## Crystals that contain germanium: transverse speed of sound and Poisson's ratio

For 10 crystals that contain germanium we tabulate the transverse speed of sound and Poisson's ratio. These are computed results, obtained with GFN1-xTB using tblite 0.8.0.

| crystal | transverse speed of sound (km/s) | Poisson's ratio |
|---|---|---|
| SiGe7Sn4 (P3m1) | 1.750 | 0.3868 |
| SiGeSn2 (P3m1) | 2.060 | 0.3527 |
| Ge7Sn (Cm) | 2.374 | 0.3122 |
| Si2Ge7Sn (Imm2) | 2.718 | 0.2936 |
| Ge3C (Cm) | 2.774 | 0.2944 |
| Si4GeSn (Pmma) | 3.042 | 0.3162 |
| Si5Ge4PbC2 (Cm) | 3.093 | 0.2849 |
| Si5GeSnC3 (Cm) | 3.644 | 0.2981 |
| Si3Ge5Sn2C10 (C2) | 4.426 | 0.2461 |
| GeC3 (P-4m2) | 6.200 | 0.2194 |

The highest Poisson's ratio in the table belongs to SiGe7Sn4, at 0.3868, and the lowest to GeC3, at 0.2194. As a general trend, a crystal with a higher Poisson's ratio tends to have a lower transverse speed of sound. The trend does not hold for Si4GeSn and Si2Ge7Sn. Although the Poisson's ratio of Si4GeSn is higher (0.3162 against 0.2936), its transverse speed of sound of 3.042 km/s is higher than the 2.718 km/s of Si2Ge7Sn. Averaged over the 5 crystals that contain carbon, the Poisson's ratio is 0.2686. For the remaining crystals it is 0.3323.